Point defects in crystals that contain aluminium and their calculated density of states near the Fermi level and change in volume per atom

Listed below are the calculated density of states near the Fermi level and change in volume per atom of 11 point defects in crystals that contain aluminium. All values come from r2SCAN calculations carried out in VASP.

```json
[
  {"crystal": "ZrHf2Al", "crystal structure": "Pmm2", "defect": "Ta-doped, cell of 32 atoms", "DOS within 0.4 eV of the Fermi level (states/eV per atom)": 0.83, "change in volume (%)": -0.797},
  {"crystal": "LaScAl4", "crystal structure": "Pmma", "defect": "Si-doped, cell of 24 atoms", "DOS within 0.4 eV of the Fermi level (states/eV per atom)": 0.48, "change in volume (%)": -0.883},
  {"crystal": "AlRu", "crystal structure": "CsCl type", "defect": "Cr-doped, cell of 32 atoms", "DOS within 0.4 eV of the Fermi level (states/eV per atom)": 0.70, "change in volume (%)": -0.354},
  {"crystal": "Nb4Al2CN", "crystal structure": "P-3m1", "defect": "Bi-doped, cell of 32 atoms", "DOS within 0.4 eV of the Fermi level (states/eV per atom)": 0.39, "change in volume (%)": 2.839},
  {"crystal": "Zn3Al5", "crystal structure": "P2/m", "defect": "8.33% Mg", "DOS within 0.4 eV of the Fermi level (states/eV per atom)": 0.30, "change in volume (%)": 1.300},
  {"crystal": "Al7Co", "crystal structure": "P2/m", "defect": "Ga-doped, cell of 32 atoms", "DOS within 0.4 eV of the Fermi level (states/eV per atom)": 0.43, "change in volume (%)": 0.088},
  {"crystal": "Al3Cu2", "crystal structure": "I4/mmm", "defect": "Cd-doped, cell of 25 atoms", "DOS within 0.4 eV of the Fermi level (states/eV per atom)": 0.32, "change in volume (%)": 1.715},
  {"crystal": "AlPd", "crystal structure": "CsCl type", "defect": "Hg-doped, cell of 32 atoms", "DOS within 0.4 eV of the Fermi level (states/eV per atom)": 0.31, "change in volume (%)": 1.669},
  {"crystal": "MgAlB4", "crystal structure": "Immm", "defect": "Hg-doped, cell of 24 atoms", "DOS within 0.4 eV of the Fermi level (states/eV per atom)": 0.16, "change in volume (%)": 5.381},
  {"crystal": "HfAl2", "crystal structure": "P6_3/mmc", "defect": "Ti-doped, cell of 36 atoms", "DOS within 0.4 eV of the Fermi level (states/eV per atom)": 0.33, "change in volume (%)": -0.567},
  {"crystal": "AlPt3", "crystal structure": "P4/mbm", "defect": "4.17% Zn", "DOS within 0.4 eV of the Fermi level (states/eV per atom)": 0.43, "change in volume (%)": -0.296}
]
```

The density of states near the Fermi level ranges from 0.16 states/eV per atom for Hg-doped MgAlB4 to 0.83 states/eV per atom for Ta-doped ZrHf2Al. On the whole, a larger change in volume per atom goes together with a lower density of states near the Fermi level in this table. The tendency does not hold for every pair. For Bi-doped Nb4Al2CN, the change in volume per atom is larger than for Zn3Al5 with 8.33% Mg (2.839 % and 1.300 %), but the density of states near the Fermi level is higher (0.39 states/eV per atom and 0.30 states/eV per atom).